## Calculated net spin moment per atom and work function for films that contain iron

Each row holds one of 15 films that contain iron, with its net spin moment per atom and work function as calculated by LDA in VASP. Before these calculations, we relax all crystal structures with PBEsol.

```json
[
  {"crystal": "Fe2PdPt(110)", "crystal structure": "Pmmm", "film": "4.3 Å", "net moment per atom (μB)": 1.7, "work function (eV)": 5.28},
  {"crystal": "Fe2TeSe(100)", "crystal structure": "Pmmn", "film": "5.8 Å", "net moment per atom (μB)": 0.7, "work function (eV)": 4.91},
  {"crystal": "FeRh(110)", "crystal structure": "CsCl type", "film": "6.3 Å", "net moment per atom (μB)": 2.1, "work function (eV)": 5.25},
  {"crystal": "VFe(110)", "crystal structure": "CsCl type", "film": "6.0 Å", "net moment per atom (μB)": 0.0, "work function (eV)": 4.83},
  {"crystal": "GaFe3(110)", "crystal structure": "Fm-3m", "film": "8.0 Å", "net moment per atom (μB)": 1.6, "work function (eV)": 5.05},
  {"crystal": "Fe4Co(001)", "crystal structure": "I4/mmm", "film": "14.1 Å", "net moment per atom (μB)": 2.3, "work function (eV)": 4.35},
  {"crystal": "Fe2B(101)", "crystal structure": "I4/mcm", "film": "8.0 Å", "net moment per atom (μB)": 1.2, "work function (eV)": 4.73},
  {"crystal": "FeNi2Pt(110)", "crystal structure": "Pmmm", "film": "4.2 Å", "net moment per atom (μB)": 1.1, "work function (eV)": 5.48},
  {"crystal": "FeCo(010)", "crystal structure": "P2_1/m", "film": "11.8 Å", "net moment per atom (μB)": 2.2, "work function (eV)": 5.17},
  {"crystal": "MnFeTe2(10-10)", "crystal structure": "P-3m1", "film": "7.0 Å", "net moment per atom (μB)": 1.1, "work function (eV)": 4.76},
  {"crystal": "FeB(001)", "crystal structure": "Pnma", "film": "4.0 Å", "net moment per atom (μB)": 0.9, "work function (eV)": 5.13},
  {"crystal": "AlFe(110)", "crystal structure": "CsCl type", "film": "6.2 Å", "net moment per atom (μB)": 0.7, "work function (eV)": 5.01},
  {"crystal": "Fe3Si(110)", "crystal structure": "Fm-3m", "film": "7.8 Å", "net moment per atom (μB)": 1.4, "work function (eV)": 5.13},
  {"crystal": "FeNi2(110)", "crystal structure": "I4/mmm", "film": "8.7 Å", "net moment per atom (μB)": 1.3, "work function (eV)": 5.04},
  {"crystal": "Mn2FeNi(110)", "crystal structure": "P4mm", "film": "3.5 Å", "net moment per atom (μB)": 2.6, "work function (eV)": 4.77}
]
```

Across these crystals, the net spin moment per atom and the work function do not relate in any obvious pattern. The table's largest net spin moment per atom belongs to Mn2FeNi(110) (2.6 μB), its smallest to VFe(110) (0.0 μB).